Calculated formation energy, density of states near the Fermi level and volume per atom for crystals that contain sulfur

For 20 crystals that contain sulfur I calculated the formation energy, density of states near the Fermi level and volume per atom with PBE+D3(BJ), using VASP, and collected the results below.

| crystal | structure | formation energy (eV/atom) | DOS within 0.2 eV of the Fermi level (states/eV per atom) | volume per atom (Å³) |
|---|---|---|---|---|
| Zr2TeSe2S | P3m1 | -1.15 | 0.44 | 24.76 |
| InS | NiAs type | -0.48 | 0.34 | 22.18 |
| TaSn2S6 | P-3m1 | -0.69 | 0.23 | 21.14 |
| VSnSe2S2 | P3m1 | -0.54 | 0.39 | 21.09 |
| HfVSe3S | P3m1 | -1.05 | 0.31 | 20.99 |
| ZrReTeS3 | P3m1 | -0.67 | 0.87 | 20.80 |
| NbPtSnS6 | Cm | -0.63 | 0.40 | 19.86 |
| VGaSe2S2 | Pm | -0.55 | 0.48 | 19.46 |
| Nb3Se2S4 | P1 | -1.06 | 0.86 | 19.39 |
| ScNbS4 | P-6m2 | -1.17 | 0.62 | 19.29 |
| Nb2SeS3 | Pm | -1.09 | 0.83 | 19.19 |
| NbPt2S6 | C2/m | -0.57 | 0.55 | 18.82 |
| HfMoS4 | C2/m | -1.12 | 0.57 | 18.81 |
| NbVSe2S2 | P-6m2 | -0.87 | 0.73 | 18.78 |
| Re2Se3S | P3m1 | -0.17 | 0.72 | 18.39 |
| Ta2SiS2 | R-3m | -0.65 | 0.35 | 18.18 |
| TiMo2SeS5 | P3m1 | -1.03 | 0.20 | 17.72 |
| ReMo2S6 | P3m1 | -0.79 | 0.38 | 17.14 |
| RuS2 | P6_3/mmc | -0.25 | 0.92 | 17.12 |
| TaNbH2S6 | R3 | -0.54 | 0.24 | 16.06 |

Sorting by formation energy tells little about volume per atom. The two look unrelated in this set. A similar formation energy doesn't mean a similar volume per atom. Zr2TeSe2S has -1.15 eV/atom and ScNbS4 has -1.17 eV/atom, but their volume per atom comes out at 24.76 Å³ and 19.29 Å³.